# Band gap, density and lattice parameter a for a set of crystals of space group R3

This table gives calculated values of the band gap, density and lattice parameter a for 7 crystals of space group R3. The calculations used r2SCAN+D3(BJ) as implemented in GPAW 26.7.0. The mean atomic mass follows from the formula alone and does not come from the calculations.

```json
[
  {"crystal": "ScAlCl6", "band gap (eV)": 4.20, "density (g/cm³)": 2.51, "mean atomic mass (u)": 36, "a (Å)": 6.14},
  {"crystal": "CdGeBr6", "band gap (eV)": 1.70, "density (g/cm³)": 4.70, "mean atomic mass (u)": 83, "a (Å)": 6.66},
  {"crystal": "Hf3SeS5", "band gap (eV)": 1.24, "density (g/cm³)": 6.28, "mean atomic mass (u)": 86, "a (Å)": 6.32},
  {"crystal": "SnPbI6", "band gap (eV)": 0.94, "density (g/cm³)": 5.34, "mean atomic mass (u)": 136, "a (Å)": 7.63},
  {"crystal": "Hf3Se5S", "band gap (eV)": 0.89, "density (g/cm³)": 7.21, "mean atomic mass (u)": 107, "a (Å)": 6.45},
  {"crystal": "InBN2", "band gap (eV)": 0.17, "density (g/cm³)": 5.25, "mean atomic mass (u)": 38, "a (Å)": 5.10},
  {"crystal": "TiTaSnS6", "band gap (eV)": 0.00, "density (g/cm³)": 4.72, "mean atomic mass (u)": 60, "a (Å)": 6.19}
]
```

Crystals with a larger lattice parameter a tend to have a higher mean atomic mass as well. ScAlCl6 and InBN2 go against this tendency. The lattice parameter a of ScAlCl6 is larger (6.14 Å against 5.10 Å), while its mean atomic mass is lower: 36 u against 38 u. The largest lattice parameter a in the table belongs to SnPbI6 (7.63 Å), the smallest to InBN2 (5.10 Å).